### Computed Fermi velocity and density of states near the Fermi level of crystals that contain platinum

For 9 crystals that contain platinum, the Fermi velocity and density of states near the Fermi level were calculated with PBEsol in GPAW and collected in the table below. Before these calculations, all structures were relaxed with PBE. Mean atomic masses were taken from the formulas, not from the calculations.

| crystal | mean Fermi velocity (×10⁵ m/s) | DOS within 0.2 eV of the Fermi level (states/eV per atom) | mean atomic mass (u) |
|---|---|---|---|
| CoPt (CsCl type) | 2.339 | 1.7 | 127.0 |
| CrFeNiPt (P4mm) | 2.679 | 1.0 | 90.4 |
| AlFeNiPt (F-43m) | 2.768 | 1.0 | 84.2 |
| FeCoNiPt (Pmmm) | 3.301 | 0.7 | 92.1 |
| MgPtAs2 (R3m) | 4.616 | 0.6 | 92.3 |
| PtIrW2 (Pmm2) | 5.151 | 0.5 | 188.7 |
| InCuPt2 (P4/mmm) | 5.685 | 0.3 | 142.1 |
| AgPt (R-3m) | 8.122 | 0.4 | 151.5 |
| InAuPdPt (Pmm2) | 8.256 | 0.3 | 153.3 |

The highest Fermi velocity in the table belonged to InAuPdPt (8.256 ×10⁵ m/s), the lowest to CoPt (2.339 ×10⁵ m/s). Where the density of states near the Fermi level was higher, the Fermi velocity was mostly lower.

Not every pair followed it. AgPt had a higher density of states near the Fermi level than InCuPt2 (0.4 states/eV per atom against 0.3 states/eV per atom), but a Fermi velocity of 8.122 ×10⁵ m/s, which was higher than the 5.685 ×10⁵ m/s of InCuPt2. Averaged over the 3 crystals that contain iron, the Fermi velocity was 2.916 ×10⁵ m/s. For the remaining crystals the mean was 5.695 ×10⁵ m/s.

Some of the crystals listed here exist only on paper. The calculations did not establish whether each of them can be made.